Calculated formation energy and density are tabulated for 15 crystals that contain copper. Calculations were done with r2SCAN in GPAW. The mean atomic mass is given by the chemical formula alone and was not calculated.

| crystal | structure | formation energy (eV/atom) | density (g/cm³) | mean atomic mass (u) |
|---|---|---|---|---|
| InCuAu | half-Heusler | -0.046 | 10.36 | 125.1 |
| TiNb2CoCu6 | P4mm | 0.047 | 8.47 | 67.4 |
| Cu3AgSe2 | R-3m | -0.050 | 7.44 | 76.1 |
| AlCu3 | Fm-3m | -0.182 | 7.44 | 54.4 |
| TlCuTe2 | P-4m2 | -0.186 | 6.93 | 130.8 |
| Cu3Se2 | P-42_1m | -0.192 | 6.62 | 69.7 |
| Cu2HgPbS4 | I-42m | -0.320 | 6.17 | 82.9 |
| CdCu2SnTe4 | Ama2 | -0.267 | 5.99 | 108.6 |
| CuSe | P6_3/mmc | -0.182 | 5.91 | 71.3 |
| SrCu2O2 | I4_1/amd | -1.499 | 5.60 | 49.3 |
| AlGaCuAgTe4 | I-4 | -0.374 | 5.60 | 97.3 |
| Cu3BiS4 | P-43m | -0.299 | 5.38 | 66.0 |
| ZnCu2PbS4 | Pmn2_1 | -0.491 | 5.30 | 66.0 |
| AlCuO2 | P3m1 | -1.777 | 4.60 | 30.6 |
| Mg3Cu3P4 | P-43m | -0.265 | 3.61 | 38.7 |

At 10.36 g/cm³, the density of InCuAu is the highest in the table. The lowest is that of Mg3Cu3P4, at 3.61 g/cm³. A tendency is seen: as the density rises, the formation energy mostly rises with it. Against this trend, the formation energy of SrCu2O2 (-1.499 eV/atom) is lower than that of Mg3Cu3P4 (-0.265 eV/atom), even though the density of SrCu2O2 (5.60 g/cm³) is higher than that of Mg3Cu3P4 (3.61 g/cm³).